Results for crystals of three elements: densities of states near the Fermi level

VASP was used to calculate densities of states near the Fermi level at the r2SCAN level for 10 crystals of three elements, and the table reports the values obtained. Structures used in these calculations had been relaxed with PBE. Mean atomic mass is listed for reference. It is determined by the formula and not by the calculations.

| crystal | mean atomic mass (u) | DOS within 0.2 eV of the Fermi level (states/eV per atom) |
|---|---|---|
| MgCu2N2 (P-3m1) | 35.9 | 0.646 |
| La3AlC (Pm-3m) | 91.1 | 0.627 |
| YGa2Pd (Cmmm) | 83.7 | 0.444 |
| HfTaN (P4/nmm) | 124.5 | 0.424 |
| ZrWN2 (P-6m2) | 75.8 | 0.386 |
| Zr4HfN5 (R-3m) | 61.3 | 0.343 |
| Zn6AlSb (R-3m) | 67.6 | 0.326 |
| Zr2HfN3 (I4/mmm) | 67.2 | 0.305 |
| Al3Rh2Ir (Cmmm) | 79.8 | 0.271 |
| Hg2AsF (R3m) | 123.8 | 0.221 |

Of all entries, MgCu2N2 has the highest density of states near the Fermi level, 0.646 states/eV per atom, and Hg2AsF the lowest, 0.221 states/eV per atom. The values of mean atomic mass and density of states near the Fermi level in the table are not related in a clear way. A close match in mean atomic mass between HfTaN and Hg2AsF (124.5 u, 123.8 u) is accompanied by a clear difference in density of states near the Fermi level (0.424 states/eV per atom, 0.221 states/eV per atom).